Sheets that contain antimony: ionisation energy and electron affinity

The table below lists ionisation energy and electron affinity for 17 sheets that contain antimony, all calculated with HSE06@PBE in GPAW 26.7.0. Relaxed structures served as input, obtained beforehand with r2SCAN+D3(BJ).

| crystal | form | ionisation energy (eV) | electron affinity (eV) |
|---|---|---|---|
| Sb4Te5Se | 2 layers | 4.877 | 4.2 |
| BiSbTe3 | 2 layers | 5.067 | 4.2 |
| Bi2Sb2Te5Se | 2 layers | 5.133 | 4.4 |
| BiSbTe2Se | 2 layers | 5.158 | 4.3 |
| BiSb3Se6 | 2 layers | 5.540 | 4.8 |
| BiSbTeSe2 | 2 layers | 5.651 | 4.5 |
| Sb2S3 | 2 layers | 5.836 | 3.9 |
| BiSb3Te2Se4 | single layer | 5.841 | 4.5 |
| Sb2S2O | single layer | 5.851 | 3.1 |
| AgSbP2Se6 | single layer | 5.962 | 3.7 |
| BiSbS2I2 | 2 layers | 6.114 | 3.8 |
| BiSbI6 | 3 layers | 6.454 | 3.8 |
| SbI3 | single layer | 6.497 | 3.7 |
| Ge3Sb2O9 | 2 layers | 6.533 | 1.8 |
| YSbI6 | 2 layers | 6.609 | 3.2 |
| SbAsO4 | 2 layers | 7.275 | 2.5 |
| SbPO4 | 2 layers | 7.277 | 1.8 |

The ionisation energy ranges from 4.877 eV for Sb4Te5Se to 7.277 eV for SbPO4. Crystals with a larger electron affinity tend to have a lower ionisation energy. Against the trend, BiSb3Se6 combines a larger electron affinity than Sb4Te5Se (4.8 eV versus 4.2 eV) with a higher ionisation energy (5.540 eV versus 4.877 eV). A mean ionisation energy of 5.288 eV holds for the 6 crystals that contain tellurium. For the remaining crystals it is 6.359 eV.